# Crystals of space group Pm-3m: band gaps

The table lists the band gaps of 9 crystals of space group Pm-3m, calculated with HSEsol in VASP. The structures used here are those obtained from an earlier relaxation with PBE. The mean atomic mass is not a calculated result but follows directly from the chemical formula.

```
crystal   mean atomic mass (u)  band gap (eV)
ZnIr3N                     131           0.00
Yb3SnO                     131           0.00
Sr3PbO                      97           0.20
Ag4Br3Cl                    88           1.83
Sr3SnO                      80           0.17
K4Br3Cl                     54           5.53
Ca3SnO                      51           0.40
Ca3SiO                      33           0.43
Mg3CdO4                     31           2.51
```

Averaged over the 6 crystals that contain oxygen, the band gap is 0.62 eV. For the remaining crystals the mean is 2.45 eV. A higher mean atomic mass is, for the most part, accompanied by a smaller band gap. Ag4Br3Cl and Ca3SnO run against this tendency. The mean atomic mass of Ag4Br3Cl is higher (88 u against 51 u), yet its band gap is larger (1.83 eV against 0.40 eV).